Calculated band gap, mean nearest-neighbour distance and formation energy of crystals that contain strontium

We calculated band gap, mean nearest-neighbour distance and formation energy for 9 crystals that contain strontium with r2SCAN. VASP 6.6.1 was used for all runs. The results are listed below.

| crystal | structure | band gap (eV) | mean nearest-neighbour distance (Å) | formation energy (eV/atom) |
|---|---|---|---|---|
| Sr2NbAlO6 | Fm-3m | 3.46 | 2.0873 | −3.3487 |
| Sr2TiNbO6 | P4/mmm | 0.00 | 2.1350 | −3.3367 |
| SrLiZrNbO6 | F-43m | 2.89 | 2.1627 | −3.1454 |
| SrGaSi | Pmma | 0.00 | 2.7011 | −0.4962 |
| SrAl2Bi2 | P6_3/mmc | 0.00 | 2.8386 | −0.3744 |
| BaSr2PbO | P4/mmm | 0.00 | 2.8599 | −1.5996 |
| Sr2Pd3Pt | R-3m | 0.00 | 2.9290 | −0.7438 |
| SrHf5 | P2/m | 0.00 | 3.0552 | 0.3975 |
| Ba2SrCaLi4Bi4 | C2/m | 0.68 | 3.0573 | −1.0146 |

In most cases, the crystal with the higher formation energy also has the larger mean nearest-neighbour distance. An exception: SrAl2Bi2 has a higher formation energy than Ba2SrCaLi4Bi4 (−0.3744 eV/atom against −1.0146 eV/atom), yet its mean nearest-neighbour distance of 2.8386 Å is smaller than the 3.0573 Å of Ba2SrCaLi4Bi4. Another case is SrGaSi compared with BaSr2PbO. SrGaSi has the higher formation energy of the two, −0.4962 eV/atom, while BaSr2PbO has −1.5996 eV/atom. However, the mean nearest-neighbour distance of SrGaSi is 2.7011 Å, which is smaller than the value for BaSr2PbO, 2.8599 Å. For Ba2SrCaLi4Bi4 the mean nearest-neighbour distance is 3.0573 Å, the largest value here. For Sr2NbAlO6 it is 2.0873 Å, the smallest value.